### Log entry: maximum zone-centre phonon frequency without LO shift, mean nearest-neighbour distance and formation energy of crystals of space group Pm

This entry collects 17 crystals of space group Pm. For each one I list the maximum zone-centre phonon frequency without LO shift, mean nearest-neighbour distance and formation energy, calculated in UPET 0.3.1 at the PET-OMat-S level. Not all of these crystals are known to be makeable. Calculations like these cannot settle that, and some exist only on paper.

```
crystal       max. phonon at Γ, no LO shift (cm⁻¹)  mean nearest-neighbour distance (Å)  formation energy (eV/atom)
AlIn2BN4                                     984.4                                1.793                       -0.20
KNaH2S2                                     2576.9                                1.861                       -0.73
Si3Sn5C4                                     868.9                                2.046                        0.59
ZrSi5Ge3C3                                   811.6                                2.070                        0.22
Nb2FeCoS2                                    408.2                                2.337                       -0.38
HfNi3Si3Ge                                   435.5                                2.395                       -0.39
CoNiRu6Si4                                   389.9                                2.421                       -0.39
Ti3Ni4Si                                     378.5                                2.436                       -0.47
HfNiPd2Si4                                   367.3                                2.458                       -0.41
Hf2TiNiSi8                                   430.8                                2.459                       -0.38
Ti3WSi4                                      452.3                                2.478                       -0.59
Pd5PtSiGe2                                   322.6                                2.504                       -0.56
Al3In3Co2Ag2                                 334.5                                2.535                       -0.12
HfNb3Si4                                     439.9                                2.535                       -0.64
HfW3Si3Ge                                    450.0                                2.542                       -0.09
Zn3Ga2Pt3                                    211.1                                2.605                       -0.45
In2Ni3Ag3                                    200.0                                2.695                        0.05
```

In these crystals the mean nearest-neighbour distance and the formation energy look unrelated. Si3Sn5C4 has the highest formation energy in the table (0.59 eV/atom), and KNaH2S2 has the lowest formation energy (-0.73 eV/atom). HfNb3Si4 and HfW3Si3Ge have nearly the same mean nearest-neighbour distance (2.535 Å and 2.542 Å), but clearly different formation energies (-0.64 eV/atom and -0.09 eV/atom).